### Log entry: band gap, formation energy and mean nearest-neighbour distance of crystals that contain tin

Table of band gap, formation energy and mean nearest-neighbour distance for 9 crystals that contain tin. The calculations were done in VASP with HSE06.

\begin{tabular}{lrrr}
\hline
crystal & band gap (eV) & formation energy (eV/atom) & mean nearest-neighbour distance (Å) \\
\hline
BaSnF6 (R-3m) & 7.51 & -3.22 & 2.0791 \\
MgSnO3 (Cmcm) & 3.82 & -2.02 & 2.0544 \\
SnO2 (rutile) & 2.94 & -1.73 & 2.0602 \\
Sn2SO3 (R-3m) & 3.18 & -1.22 & 2.1687 \\
MgSnAsP (I2\_12\_12\_1) & 1.71 & -0.39 & 2.5515 \\
Cu2HgSnSe2S2 (Fmm2) & 0.65 & -0.39 & 2.4106 \\
Zn4Si3SnP8 (C2) & 2.02 & -0.33 & 2.2942 \\
Cu2HgSnTe4 (Aem2) & 0.47 & -0.27 & 2.6477 \\
SiSnPb2Sb4 (I-4) & 0.00 & 0.19 & 2.9349 \\
\hline
\end{tabular}

BaSnF6 comes out with the largest band gap, 7.51 eV. The smallest band gap belongs to SiSnPb2Sb4, at 0.00 eV. Roughly speaking, formation energy runs against band gap: a larger band gap mostly goes with a lower formation energy. Not every pair follows it. For Zn4Si3SnP8 the band gap is 2.02 eV and for Cu2HgSnSe2S2 it is 0.65 eV, but the formation energy of Zn4Si3SnP8 (-0.33 eV/atom) is higher than that of Cu2HgSnSe2S2 (-0.39 eV/atom).